The following table gives the basal-plane Drude plasma energy and net spin moment per atom of 9 crystals of space group P4mm, as calculated with PBE in VASP 6.6.1.

```
crystal,basal-plane Drude plasma energy (eV),net moment per atom (μB)
Co2NiAg,6.272,0.963
TiTaCoRu,4.253,0.394
TiNbCoRu,4.458,0.393
TiAlCoIr,2.952,0.256
TiCoRuW,4.880,0.195
CoRuSiGe,4.833,0.190
TiCoNiCu,3.143,0.071
TiCoCuPd,2.892,0.037
TiCoNiAg,2.401,0.037
```

- Among these crystals, TiCoNiAg had the lowest basal-plane Drude plasma energy (2.401 eV) and Co2NiAg the highest (6.272 eV).
- The basal-plane Drude plasma energy and the net spin moment per atom tended to rise together: where the basal-plane Drude plasma energy was higher, the net spin moment per atom was usually larger as well.
- An exception to this tendency was TiCoRuW: its basal-plane Drude plasma energy was higher than that of TiTaCoRu (4.880 eV against 4.253 eV), yet its net spin moment per atom was smaller (0.195 μB against 0.394 μB).
- CoRuSiGe and TiAlCoIr also departed from the tendency: the basal-plane Drude plasma energy of CoRuSiGe was higher (4.833 eV compared with 2.952 eV), but its net spin moment per atom (0.190 μB) was smaller than the net spin moment per atom of TiAlCoIr (0.256 μB).
- The 4 crystals that contain ruthenium had a mean basal-plane Drude plasma energy of 4.606 eV, against 3.532 eV for the others.